We calculated the minimum direct gap, effective hole mass and effective electron mass of 11 crystals that contain boron. The method was PBEsol. The program was Quantum ESPRESSO 7.5. The results are collected in the table below. All structures had been relaxed in advance. That relaxation used PBE, a different method. One column is different from the others. The mean atomic mass comes from the formula, not from the calculations.

| crystal | structure | minimum direct gap (eV) | mean atomic mass (u) | hole mass (mₑ) | electron mass (mₑ) |
|---|---|---|---|---|---|
| B3SbAsP | P3m1 | 1.389 | 43.3 | 0.264 | 0.319 |
| Al2GaBN4 | P3m1 | 3.326 | 23.8 | 0.750 | 0.313 |
| BN | wurtzite | 8.138 | 12.4 | 0.693 | 0.412 |
| InBN2 | R3m | 0.754 | 38.4 | 0.297 | 0.151 |
| GaInBN3 | P3m1 | 0.744 | 39.6 | 0.387 | 0.162 |
| YGaBN3 | P3m1 | 1.310 | 35.2 | 0.606 | 0.226 |
| LaBO3 | P2_1/m | 4.361 | 39.5 | 1.401 | 1.913 |
| BSb | zinc blende | 2.500 | 66.3 | 0.202 | 0.310 |
| Sc2InBN4 | P3m1 | 1.043 | 33.9 | 0.557 | 0.231 |
| B2PN | P3m1 | 0.885 | 16.7 | 0.322 | 0.411 |
| InBN2 | P3m1 | 0.741 | 38.4 | 0.341 | 0.157 |

The minimum direct gap and the effective electron mass tend to move together. Where the minimum direct gap is larger, the effective electron mass is usually larger too. A few crystals may not follow this. Not every crystal follows this trend. Compare BSb with B2PN. BSb has the larger minimum direct gap of the two, 2.500 eV against 0.885 eV. Yet its effective electron mass is smaller, 0.310 mₑ against 0.411 mₑ. The effective electron mass is largest for LaBO3. Its value is 1.913 mₑ. The effective electron mass is smallest for InBN2 (R3m). Its value is 0.151 mₑ.